### Refractive index, birefringence and band gap in a set of crystals of space group P-3m1

The following table holds calculated values. It gives the refractive index, birefringence and band gap for 9 crystals of space group P-3m1. The calculations used PBE in Quantum ESPRESSO 7.5. Unlike the other columns, the mean atomic mass does not come from the calculations. It is read off the formula.

```
crystal  long-wavelength refractive index  birefringence, extraordinary less ordinary index  mean atomic mass (u)  band gap (eV)
MgBe2P2                             3.101                                            0.0515                 20.86          0.675
Li2ZrN2                             2.759                                           -0.6172                 26.62          1.716
Sr2H3I                              2.133                                           -0.0513                 50.86          2.095
CsTlBr2                             1.810                                           -0.0028                124.27          3.147
CsKI2                               1.667                                            0.0180                106.45          3.773
Tl2SnF6                             1.677                                           -0.0389                 71.27          4.397
Rb2GeF6                             1.439                                           -0.0178                 39.73          5.779
Cs2HfF6                             1.486                                           -0.0229                 62.03          7.244
LuF3                                1.536                                           -0.0033                 57.99          7.513
```

No crystal in the table has a birefringence above that of MgBe2P2, which is 0.0515. None has a birefringence below that of Li2ZrN2, which is -0.6172. In this table, the birefringence and the mean atomic mass show no clear relation.